We calculated the maximum atomic spin moment and maximum gap near the Fermi level for 12 antimony-doped crystals that contain oxygen with PBE in Quantum ESPRESSO. The results are given in the table.

| crystal | crystal structure | defect | max. spin moment of an atom (μB) | max. gap near the Fermi level (eV) |
|---|---|---|---|---|
| SiO2 | P4_12_12 | Sb-doped, cell of 24 atoms | 0.202 | 3.2 |
| TiZnO3 | R-3 | Sb-doped, cell of 40 atoms | 0.101 | 2.3 |
| Si3GeO8 | Immm | Sb-doped, cell of 48 atoms | 0.158 | 2.3 |
| BaZrO3 | cubic perovskite | Sb-doped, cell of 35 atoms | 0.167 | 2.3 |
| Zr2TiSiO8 | I-4m2 | Sb-doped, cell of 48 atoms | 0.135 | 2.2 |
| HfGeO4 | I4_1/a | Sb-doped, cell of 24 atoms | 0.131 | 2.0 |
| CaPtB2O6 | R-3 | Sb-doped, cell of 40 atoms | 0.141 | 2.0 |
| ZrO2 | P4_2/nmc | Sb-doped, cell of 24 atoms | 0.141 | 1.9 |
| SnSiO4 | P2 | Sb-doped, cell of 36 atoms | 0.195 | 1.3 |
| ZrTi2Pb3O9 | Cmm2 | Sb-doped, cell of 30 atoms | 0.103 | 1.3 |
| HfSi2SnO8 | I-4m2 | Sb-doped, cell of 48 atoms | 0.181 | 1.2 |
| MgTi2MnO6 | R3 | Sb-doped, cell of 40 atoms | 3.896 | 1.0 |

Comparing the columns for maximum atomic spin moment and maximum gap near the Fermi level revealed no clear tendency in either direction. Nearly equal maximum atomic spin moments did not mean similar maximum gaps near the Fermi level: Sb-doped TiZnO3 and Sb-doped ZrTi2Pb3O9, at 0.101 μB and 0.103 μB, had maximum gaps near the Fermi level of 2.3 eV and 1.3 eV. Reading down the column, we found the largest maximum gap near the Fermi level for Sb-doped SiO2 (3.2 eV) and the smallest maximum gap near the Fermi level for Sb-doped MgTi2MnO6 (1.0 eV).